## Crystals that contain magnesium, Young's modulus, elastic constant C33, Poisson's ratio and effective electron mass

The table below lists Young's modulus, elastic constant C33, Poisson's ratio and effective electron mass for 9 crystals that contain magnesium, all calculated with PBEsol in the unnamed plane-wave code.

| crystal | structure | Young's modulus (GPa) | C33 (GPa) | Poisson's ratio | electron mass (mₑ) |
|---|---|---|---|---|---|
| MgTiO3 | R3c | 216.3 | 265.1 | 0.2889 | 1.81 |
| MgHfF6 | R-3 | 89.7 | 91.0 | 0.2350 | 0.61 |
| Mg2GeO4 | I-42d | 88.2 | 103.8 | 0.2821 | 0.35 |
| KMg2InS4 | I-42m | 31.8 | 24.3 | 0.3435 | 0.25 |
| MgPb3Te2Se2 | R3m | 65.2 | 72.8 | 0.2842 | 0.20 |
| MgCd5SeS5 | P31m | 46.0 | 90.8 | 0.3690 | 0.14 |
| Mg2Zn2Te3Se | R3m | 43.7 | 81.0 | 0.3330 | 0.11 |
| MgZnCd2O4 | P-4m2 | 74.9 | 140.7 | 0.3934 | 0.11 |
| Mg2Zn2HgSe5 | I-4m2 | 50.8 | 71.0 | 0.3447 | 0.10 |

On the whole, crystals with a higher elastic constant C33 also have a higher Young's modulus, though not every pair follows this. Not every pair follows it. For MgCd5SeS5 the elastic constant C33 is 90.8 GPa and for MgPb3Te2Se2 it is 72.8 GPa, but the Young's modulus of MgCd5SeS5 (46.0 GPa) is lower than that of MgPb3Te2Se2 (65.2 GPa).

Mg2Zn2Te3Se also goes against the trend when compared with Mg2Zn2HgSe5. It has the higher elastic constant C33, 81.0 GPa to 71.0 GPa, and still its Young's modulus of 43.7 GPa is lower than the 50.8 GPa found for Mg2Zn2HgSe5. On average, the elastic constant C33 is 169.9 GPa for the 3 crystals that contain oxygen and 71.8 GPa for the others. Of all crystals in the table, MgTiO3 has the highest elastic constant C33 (265.1 GPa) and KMg2InS4 the lowest elastic constant C33 (24.3 GPa).